Crystals that contain copper compared by net spin moments per atom

The table lists the net spin moments per atom of 15 crystals that contain copper, calculated with PBEsol in Quantum ESPRESSO. No calculation enters the mean atomic mass, which follows from the formula.

| crystal | structure | mean atomic mass (u) | net moment per atom (μB) |
|---|---|---|---|
| Co3Cu | R-3m | 60.1 | 1.22 |
| Cr4FeCuS8 | F-43m | 41.7 | 0.51 |
| Mn2NiCuSb2 | P-4m2 | 79.3 | 1.43 |
| CoCu2 | CdI2 type | 62.0 | 0.51 |
| CrCuSe2 | R3m | 68.4 | 0.75 |
| La4FeCuO8 | Cmmm | 57.4 | 0.22 |
| Cu2AgF3 | P-3m1 | 48.7 | 0.06 |
| Co3Cu3Pt2 | P4mm | 94.7 | 0.75 |
| Zn2CuAs2O8 | P-1 | 36.3 | 0.08 |
| Zn3CuO4 | P3m1 | 40.5 | 0.05 |
| CdCu5O6 | Cm | 43.8 | 0.07 |
| RbKCu2Br3Cl3 | Cm | 59.8 | 0.03 |
| ZrCuO3 | R-3 | 40.6 | 0.00 |
| Ni3Cu4 | I4/mmm | 61.5 | 0.12 |
| V2CuO6 | P-1 | 29.0 | 0.11 |

The largest net spin moment per atom belongs to Mn2NiCuSb2, the smallest to ZrCuO3. Crystals with a larger net spin moment per atom mostly have a higher mean atomic mass.

V2CuO6 runs against this: its net spin moment per atom is larger than that of RbKCu2Br3Cl3 (0.11 μB against 0.03 μB), but its mean atomic mass is lower (29.0 u against 59.8 u). The 3 crystals that contain cobalt have a mean net spin moment per atom of 0.83 μB, the others one of 0.29 μB. Some of these crystals exist only on paper, and calculations of this kind cannot show whether all of them can be made.